For 16 crystals of space group P6_3mc, Young's modulus and bulk modulus were computed with the unnamed code at the r2SCAN level and are collected below.

| crystal | Young's modulus (GPa) | bulk modulus (GPa) |
|---|---|---|
| MgZn2O3 | 121.95 | 141.12 |
| KSnSb | 37.06 | 23.87 |
| KGeSb | 46.13 | 28.82 |
| CaCdGeP2 | 75.35 | 55.69 |
| NaHgP | 37.09 | 32.92 |
| AlGaInAs3 | 95.65 | 67.14 |
| Ga2InN3 | 218.47 | 170.52 |
| CdO | 45.44 | 107.90 |
| AlGaInSb3 | 70.76 | 50.06 |
| Zn2HgTe3 | 51.76 | 45.43 |
| Zn2CdO3 | 80.66 | 128.85 |
| TaSiC2 | 287.70 | 209.21 |
| ZnO | 113.96 | 150.06 |
| HgZnTe2 | 47.48 | 43.92 |
| Ga2InP3 | 116.30 | 78.57 |
| Zn2CdTe3 | 51.72 | 45.32 |

With 209.21 GPa, the bulk modulus of TaSiC2 is the highest in the set. At the other end, KSnSb has 23.87 GPa. Crystals with a higher bulk modulus tend to have a higher Young's modulus as well. An exception is CdO, whose bulk modulus of 107.90 GPa exceeds that of AlGaInSb3 (50.06 GPa), yet whose Young's modulus (45.44 GPa) is lower than that of AlGaInSb3 (70.76 GPa). The trend is also broken by Zn2CdO3, whose bulk modulus (128.85 GPa) is higher than that of Ga2InP3 (78.57 GPa) but whose Young's modulus (80.66 GPa) is lower than the 116.30 GPa found for Ga2InP3. A mean bulk modulus of 34.25 GPa is found for the 3 crystals that contain antimony. The remaining crystals average 98.20 GPa.

These results do not establish that every crystal listed can be made, and some are known only from calculations.